# Current results on mean nearest-neighbour distance and in-plane Young's modulus for sheets that contain bismuth

I have now computed mean nearest-neighbour distance and in-plane Young's modulus for 8 sheets that contain bismuth with PBE, running VASP 6.6.1, and the results are collected in the following table.

```
crystal	mean nearest-neighbour distance (Å)	in-plane Young's modulus (N/m)
SnBiSbTe4	3.11	71
GeBi2Te4	3.04	74
GeBi2Te2Se2	2.93	71
BiSbTeSe2	2.93	55
InBiPI	2.92	41
ScBiTe2S	2.85	63
InBiPBr	2.85	38
InBiPCl	2.78	36
```

I find the largest mean nearest-neighbour distance for SnBiSbTe4, at 3.11 Å, and the smallest mean nearest-neighbour distance for InBiPCl, at 2.78 Å. As far as I can see, the mean nearest-neighbour distance tends to follow the in-plane Young's modulus: where the in-plane Young's modulus is higher, the mean nearest-neighbour distance is usually larger too. I note an exception in ScBiTe2S compared with InBiPI: its in-plane Young's modulus is higher (63 N/m versus 41 N/m), while its mean nearest-neighbour distance is smaller (2.85 Å versus 2.92 Å).